# The mean nearest-neighbour distance and surface energy of films that contain selenium

The table below collects the mean nearest-neighbour distance and surface energy of 10 films that contain selenium, all of them calculated with PET-MAD-S 1.6 in UPET 0.3.1.

| crystal | crystal structure | film | mean nearest-neighbour distance (Å) | surface energy (J/m²) |
|---|---|---|---|---|
| Ge2SnTe2Se(11-20) | P3m1 | 4.2 Å | 2.7054 | 0.216 |
| CdHg4Se5(100) | I-4m2 | 8.9 Å | 2.6019 | 0.232 |
| Pb4SeS3(11-20) | R-3m | 8.4 Å | 2.7500 | 0.281 |
| Cd2TeSe(100) | Pmn2_1 | 8.9 Å | 2.6606 | 0.302 |
| CdSe(110) | zinc blende | 8.8 Å | 2.6002 | 0.354 |
| InCuSe2(110) | I-42d | 6.1 Å | 2.4122 | 0.411 |
| Zn5Se2S3(11-20) | R3m | 7.7 Å | 2.3090 | 0.449 |
| Mg3Zn3Se5S(010) | Cm | 18.5 Å | 2.4365 | 0.466 |
| LuYSe2F2(11-20) | R-3m | 8.1 Å | 2.4358 | 0.765 |
| TaNbSe3(010) | P2_1/m | 6.9 Å | 2.4958 | 0.823 |

The surface energy broadly moves against the mean nearest-neighbour distance, so that crystals whose mean nearest-neighbour distance is larger tend to have a surface energy that is lower. The tendency does not hold everywhere. Compared with InCuSe2(110), TaNbSe3(010) has the larger mean nearest-neighbour distance (2.4958 Å against 2.4122 Å) but a surface energy that is higher, 0.823 J/m² against 0.411 J/m². The comparison of LuYSe2F2(11-20) with Zn5Se2S3(11-20) also runs against the trend. With a mean nearest-neighbour distance of 2.4358 Å, LuYSe2F2(11-20) exceeds the 2.3090 Å of Zn5Se2S3(11-20) and thus has the larger mean nearest-neighbour distance, but its surface energy (0.765 J/m²) is higher than the value of 0.449 J/m² obtained for Zn5Se2S3(11-20). Of the crystals listed, Pb4SeS3(11-20) has the largest mean nearest-neighbour distance, 2.7500 Å, and Zn5Se2S3(11-20) the smallest, at 2.3090 Å. Mg3Zn3Se5S(010) and LuYSe2F2(11-20) have nearly the same mean nearest-neighbour distance, 2.4365 Å and 2.4358 Å, but their surface energies differ clearly, at 0.466 J/m² and 0.765 J/m².